Table of band gap and effective electron mass for crystals that contain bromine

This table contains 10 crystals that contain bromine. Their band gap and effective electron mass were not taken from experiment but calculated with PBE in VASP. No calculation is required for the mean atomic mass, which is fixed by the formula. Calculations like these leave open whether all of the crystals can be made, and some of them exist only on paper.

```
crystal                     band gap (eV)  electron mass (mₑ)  mean atomic mass (u)
Cs2Au2Br5Cl (Fmm2)                    0.8               0.264                109.47
Cs2BrCl (P4mm)                        4.4               0.340                 95.29
CsGeBr3 (cubic perovskite)            0.8               0.144                 89.05
Na3LiBr4 (Pm-3m)                      4.2               0.331                 49.44
BaMgBr2F2 (Cm)                        4.2               0.482                 59.91
Cs2CaZnBr6 (Fm-3m)                    2.5               0.320                 85.07
MgZn2Br6 (P-3m1)                      2.5               0.342                 70.50
SrCaBr4 (R-3m)                        4.0               0.308                 74.55
Pb2Br2O (Cmmm)                        1.1               0.188                118.04
Mg2PBr (R3m)                          0.4               0.194                 39.87
```

The effective electron mass and the band gap largely increase together: the larger the band gap, the larger the effective electron mass in most cases. Against this tendency, the effective electron mass of Na3LiBr4 (0.331 mₑ) is smaller than that of MgZn2Br6 (0.342 mₑ), even though the band gap of Na3LiBr4 (4.2 eV) is larger than that of MgZn2Br6 (2.5 eV).